Calculated values of density of states near the Fermi level, work function and surface energy for 17 films with (010) faces are collected in the table. The calculations used PBE in CP2K 2026.2.

```json
[
  {"crystal": "VCoSi(010)", "crystal structure": "Pnma", "film": "7.0 Å", "DOS within 0.2 eV of the Fermi level (states/eV per atom)": 1.3, "work function (eV)": 4.7, "surface energy (J/m²)": 3.060},
  {"crystal": "TiMo4(010)", "crystal structure": "Fmmm", "film": "9.0 Å", "DOS within 0.2 eV of the Fermi level (states/eV per atom)": 1.0, "work function (eV)": 4.2, "surface energy (J/m²)": 2.600},
  {"crystal": "Ti2Al3Cu(010)", "crystal structure": "Cm", "film": "7.7 Å", "DOS within 0.2 eV of the Fermi level (states/eV per atom)": 1.0, "work function (eV)": 3.9, "surface energy (J/m²)": 1.794},
  {"crystal": "ZrHfN(010)", "crystal structure": "Cmmm", "film": "3.8 Å", "DOS within 0.2 eV of the Fermi level (states/eV per atom)": 0.9, "work function (eV)": 3.5, "surface energy (J/m²)": 2.050},
  {"crystal": "V2C(010)", "crystal structure": "Pbcn", "film": "8.6 Å", "DOS within 0.2 eV of the Fermi level (states/eV per atom)": 0.8, "work function (eV)": 3.6, "surface energy (J/m²)": 3.351},
  {"crystal": "TiSi(010)", "crystal structure": "Cmmm", "film": "6.3 Å", "DOS within 0.2 eV of the Fermi level (states/eV per atom)": 0.7, "work function (eV)": 3.6, "surface energy (J/m²)": 1.136},
  {"crystal": "HfWO4(010)", "crystal structure": "Cmmm", "film": "14.0 Å", "DOS within 0.2 eV of the Fermi level (states/eV per atom)": 0.7, "work function (eV)": 3.5, "surface energy (J/m²)": 0.835},
  {"crystal": "TiIrSi2(010)", "crystal structure": "Pmc2_1", "film": "9.3 Å", "DOS within 0.2 eV of the Fermi level (states/eV per atom)": 0.7, "work function (eV)": 4.9, "surface energy (J/m²)": 1.613},
  {"crystal": "YNi(010)", "crystal structure": "Pnma", "film": "6.1 Å", "DOS within 0.2 eV of the Fermi level (states/eV per atom)": 0.7, "work function (eV)": 3.4, "surface energy (J/m²)": 1.291},
  {"crystal": "AlNiCu(010)", "crystal structure": "Cm", "film": "8.2 Å", "DOS within 0.2 eV of the Fermi level (states/eV per atom)": 0.6, "work function (eV)": 4.3, "surface energy (J/m²)": 1.678},
  {"crystal": "ZrHfSi2(010)", "crystal structure": "Pmc2_1", "film": "15.9 Å", "DOS within 0.2 eV of the Fermi level (states/eV per atom)": 0.6, "work function (eV)": 4.0, "surface energy (J/m²)": 2.312},
  {"crystal": "NiPtSn2(010)", "crystal structure": "Pnnm", "film": "7.1 Å", "DOS within 0.2 eV of the Fermi level (states/eV per atom)": 0.5, "work function (eV)": 4.3, "surface energy (J/m²)": 0.956},
  {"crystal": "HfTiSi2(010)", "crystal structure": "Pmn2_1", "film": "6.6 Å", "DOS within 0.2 eV of the Fermi level (states/eV per atom)": 0.5, "work function (eV)": 2.8, "surface energy (J/m²)": 2.576},
  {"crystal": "AuPdSn8(010)", "crystal structure": "C222", "film": "11.8 Å", "DOS within 0.2 eV of the Fermi level (states/eV per atom)": 0.5, "work function (eV)": 4.1, "surface energy (J/m²)": 0.337},
  {"crystal": "Si5SnC2(010)", "crystal structure": "Cm", "film": "5.4 Å", "DOS within 0.2 eV of the Fermi level (states/eV per atom)": 0.4, "work function (eV)": 4.9, "surface energy (J/m²)": 1.241},
  {"crystal": "SrPb(010)", "crystal structure": "Cmcm", "film": "18.6 Å", "DOS within 0.2 eV of the Fermi level (states/eV per atom)": 0.4, "work function (eV)": 2.3, "surface energy (J/m²)": 0.316},
  {"crystal": "Ti2TaC3(010)", "crystal structure": "Immm", "film": "4.4 Å", "DOS within 0.2 eV of the Fermi level (states/eV per atom)": 0.4, "work function (eV)": 3.7, "surface energy (J/m²)": 1.860}
]
```

For the 3 crystals that contain tin, the mean work function comes to 4.4 eV. The other crystals give a mean of 3.7 eV. No clear link between the work function and the surface energy can be seen here.